PBEsol+SOC calculations performed in VASP provide the maximum atomic spin moment, maximum atomic orbital moment and density of states near the Fermi level of the 6 crystals that contain selenium collected here. All values refer to crystal structures that had been relaxed with PBEsol in an earlier step. The mean atomic mass is not a result of the calculations but follows directly from the chemical formula.

| crystal | structure | max. spin moment of an atom (μB) | mean atomic mass (u) | max. orbital moment of an atom (μB) | DOS within 0.2 eV of the Fermi level (states/eV per atom) |
|---|---|---|---|---|---|
| Mn4Se3S | P-43m | 4.242 | 61 | 0.015 | 0.54 |
| FeSe | NiAs type | 2.049 | 67 | 0.071 | 1.07 |
| Cr2CoSe4 | C2/m | 2.865 | 68 | 0.074 | 0.51 |
| VSe2 | rutile | 0.253 | 70 | 0.004 | 0.86 |
| MnHgSeS | P3m1 | 4.247 | 92 | 0.015 | 0.08 |
| Ba2SrRuSe6 | R-3 | 1.036 | 94 | 0.061 | 0.83 |

Among these crystals, MnHgSeS has the largest maximum atomic spin moment (4.247 μB) and VSe2 the smallest maximum atomic spin moment (0.253 μB). Maximum atomic spin moment and density of states near the Fermi level are negatively correlated in this set: crystals whose maximum atomic spin moment is larger mostly have a lower density of states near the Fermi level. The trend does not hold for Mn4Se3S and Cr2CoSe4. Although the maximum atomic spin moment of Mn4Se3S, 4.242 μB, is larger than that of Cr2CoSe4, 2.865 μB, the density of states near the Fermi level of Mn4Se3S (0.54 states/eV per atom) is higher than that of Cr2CoSe4 (0.51 states/eV per atom). Although the maximum atomic spin moment of Mn4Se3S, 4.242 μB, is almost equal to that of MnHgSeS, 4.247 μB, their densities of states near the Fermi level differ clearly, at 0.54 states/eV per atom and 0.08 states/eV per atom.